For 11 crystals of space group Immm, the table gives the density and mean nearest-neighbour distance as calculated with vdW-DF-cx in SIESTA.

| crystal | density (g/cm³) | mean nearest-neighbour distance (Å) |
|---|---|---|
| Na2NiO2 | 3.64 | 2.069 |
| Mg3Te2Se | 4.56 | 2.853 |
| Ca2PdO3 | 4.96 | 2.087 |
| Ti2NbN3 | 6.47 | 2.115 |
| La3Si2N3O4 | 6.77 | 2.099 |
| Ba2PdO3 | 6.86 | 2.255 |
| HfGeSn2O8 | 7.12 | 1.998 |
| HfW2GeO8 | 9.27 | 1.965 |
| Hf3AlN2 | 11.13 | 2.251 |
| NiRu3 | 11.58 | 2.448 |
| ZrTa2C3 | 11.71 | 2.239 |

No crystal in the table exceeds the mean nearest-neighbour distance of Mg3Te2Se (2.853 Å), and none falls below that of HfW2GeO8 (1.965 Å). Across these crystals, the mean nearest-neighbour distance gives no clear indication of the density.